# Computed minimum direct gaps of selected crystals that contain aluminium

For this report I calculated the minimum direct gaps of 9 crystals that contain aluminium, using PBEsol in Elk, and the results are gathered in the table below. The geometries come from an earlier relaxation with r2SCAN. The mean atomic mass was not calculated but simply worked out from each formula.

<table>
<tr><th>crystal</th><th>structure</th><th>mean atomic mass (u)</th><th>minimum direct gap (eV)</th></tr>
<tr><td>AlInO3</td><td>R3c</td><td>38.0</td><td>2.40</td></tr>
<tr><td>Al4SbP3</td><td>Amm2</td><td>40.3</td><td>0.44</td></tr>
<tr><td>InAlSb2</td><td>P3m1</td><td>96.3</td><td>0.30</td></tr>
<tr><td>La2ScAlO6</td><td>R-3</td><td>44.6</td><td>4.32</td></tr>
<tr><td>YSc2AlN4</td><td>Pmmm</td><td>32.7</td><td>0.27</td></tr>
<tr><td>La2AlInO6</td><td>R-3</td><td>51.6</td><td>4.21</td></tr>
<tr><td>LaAlO3</td><td>cubic perovskite</td><td>42.8</td><td>3.54</td></tr>
<tr><td>LaAlPbO4</td><td>I4mm</td><td>62.4</td><td>2.34</td></tr>
<tr><td>AlBiO3</td><td>R3c</td><td>56.8</td><td>2.95</td></tr>
</table>

The minimum direct gap is largest for La2ScAlO6, at 4.32 eV, and smallest for YSc2AlN4, at 0.27 eV. I could not find a clear connection between the minimum direct gap and the mean atomic mass in these results.